### Calculated longitudinal speed of sound, Poisson's ratio and bulk modulus for crystals of space group Fm-3m that contain molybdenum

Below are the longitudinal speed of sound, Poisson's ratio and bulk modulus for 7 crystals of space group Fm-3m that contain molybdenum. All values were calculated with PBE using VASP 6.6.1.

| crystal | longitudinal speed of sound (km/s) | Poisson's ratio | bulk modulus (GPa) |
|---|---|---|---|
| CrMo3 | 6.57 | 0.3010 | 255 |
| Cr3Mo | 7.03 | 0.3032 | 255 |
| TaMo3 | 5.71 | 0.3097 | 246 |
| NbMo3 | 6.24 | 0.3088 | 239 |
| AlMo3 | 5.97 | 0.3647 | 215 |
| Ta3Mo | 4.43 | 0.3618 | 211 |
| Cs2MoCl6 | 2.06 | 0.3195 | 9 |

On the whole, the Poisson's ratio is lower where the bulk modulus is higher. Compare AlMo3 with Cs2MoCl6. The bulk modulus of AlMo3 is higher (215 GPa against 9 GPa), while its Poisson's ratio is higher (0.3647 against 0.3195). AlMo3 has the highest Poisson's ratio in the table, 0.3647, and CrMo3 the lowest, 0.3010.